# A table of mean nearest-neighbour distance and density of states near the Fermi level for crystals of space group Fm-3m

This table brings together 14 crystals of space group Fm-3m and their mean nearest-neighbour distance and density of states near the Fermi level. The numbers come from WC calculations run in GPAW 26.7.0.

```json
[
  {"crystal": "Li3La", "mean nearest-neighbour distance (Å)": 3.2192, "DOS within 0.2 eV of the Fermi level (states/eV per atom)": 1.233},
  {"crystal": "Pt7Sn", "mean nearest-neighbour distance (Å)": 2.8100, "DOS within 0.2 eV of the Fermi level (states/eV per atom)": 1.118},
  {"crystal": "Ni3Sn", "mean nearest-neighbour distance (Å)": 2.5353, "DOS within 0.2 eV of the Fermi level (states/eV per atom)": 0.684},
  {"crystal": "Ge3Sn", "mean nearest-neighbour distance (Å)": 2.9779, "DOS within 0.2 eV of the Fermi level (states/eV per atom)": 0.593},
  {"crystal": "Na3In", "mean nearest-neighbour distance (Å)": 3.3458, "DOS within 0.2 eV of the Fermi level (states/eV per atom)": 0.579},
  {"crystal": "K2MoCl6", "mean nearest-neighbour distance (Å)": 2.6107, "DOS within 0.2 eV of the Fermi level (states/eV per atom)": 0.571},
  {"crystal": "Si3Sn", "mean nearest-neighbour distance (Å)": 2.8457, "DOS within 0.2 eV of the Fermi level (states/eV per atom)": 0.541},
  {"crystal": "LaMg3", "mean nearest-neighbour distance (Å)": 3.2197, "DOS within 0.2 eV of the Fermi level (states/eV per atom)": 0.518},
  {"crystal": "Na3Cd", "mean nearest-neighbour distance (Å)": 3.3426, "DOS within 0.2 eV of the Fermi level (states/eV per atom)": 0.448},
  {"crystal": "Pd3Sn", "mean nearest-neighbour distance (Å)": 2.7425, "DOS within 0.2 eV of the Fermi level (states/eV per atom)": 0.425},
  {"crystal": "Na3Hg", "mean nearest-neighbour distance (Å)": 3.3025, "DOS within 0.2 eV of the Fermi level (states/eV per atom)": 0.422},
  {"crystal": "Au7Sn", "mean nearest-neighbour distance (Å)": 2.9420, "DOS within 0.2 eV of the Fermi level (states/eV per atom)": 0.304},
  {"crystal": "Na3Au", "mean nearest-neighbour distance (Å)": 3.1431, "DOS within 0.2 eV of the Fermi level (states/eV per atom)": 0.286},
  {"crystal": "Ag3Sn", "mean nearest-neighbour distance (Å)": 2.8833, "DOS within 0.2 eV of the Fermi level (states/eV per atom)": 0.221}
]
```

No crystal here goes above the density of states near the Fermi level of Li3La, which is 1.233 states/eV per atom, or below that of Ag3Sn, which is 0.221 states/eV per atom. We looked for a connection between the density of states near the Fermi level and the mean nearest-neighbour distance in these data, but there is no clear one. Pd3Sn and Na3Hg have nearly the same density of states near the Fermi level (0.425 states/eV per atom and 0.422 states/eV per atom), but their mean nearest-neighbour distance differs clearly (2.7425 Å against 3.3025 Å).